Computed volume per atom and density of crystals that contain indium

Below are 12 crystals that contain indium. Their volume per atom and density come from calculations with r2SCAN, run in VASP 6.6.1. One column needs no calculation at all. The mean atomic mass comes straight from the chemical formula.

| crystal | structure | volume per atom (Å³) | density (g/cm³) | mean atomic mass (u) |
|---|---|---|---|---|
| InPbBiTe4 | I-4m2 | 35.54 | 6.95 | 148.8 |
| ZnIn2Te4 | I-4 | 34.33 | 5.57 | 115.1 |
| Eu2InHg | Heusler | 29.61 | 8.68 | 154.8 |
| InAgS2 | P3m1 | 24.85 | 4.79 | 71.7 |
| GaIn2 | P-62m | 23.83 | 6.95 | 99.8 |
| InAs | P4/mmm | 23.61 | 6.67 | 94.9 |
| MgIn | Amm2 | 23.56 | 4.90 | 69.6 |
| In5CuAgSn | P4mm | 22.74 | 7.89 | 108.0 |
| Al3In | I4/mmm | 18.42 | 4.41 | 48.9 |
| ScInN2 | Pna2_1 | 15.03 | 5.19 | 46.9 |
| Y3Sc2In3N8 | Cm | 13.13 | 6.43 | 50.8 |
| TaNbIn2O8 | P2 | 12.14 | 7.20 | 52.6 |

- On the whole, a larger volume per atom goes with a higher mean atomic mass in this table. A few crystals may not follow this.
- The tendency does not hold everywhere. Take InAgS2 and In5CuAgSn. The volume per atom of InAgS2 is 24.85 Å³ and that of In5CuAgSn is 22.74 Å³, so InAgS2 has the larger volume per atom. Even so, the mean atomic mass of InAgS2 is lower than that of In5CuAgSn, 71.7 u compared with 108.0 u.
- The same kind of exception appears for Al3In and TaNbIn2O8. Although Al3In has the larger volume per atom of the two (18.42 Å³ against 12.14 Å³), its mean atomic mass of 48.9 u is lower than that of TaNbIn2O8, which is 52.6 u.
- Of all the crystals here, InPbBiTe4 has the largest volume per atom, with 35.54 Å³. The smallest volume per atom is found for TaNbIn2O8, with 12.14 Å³.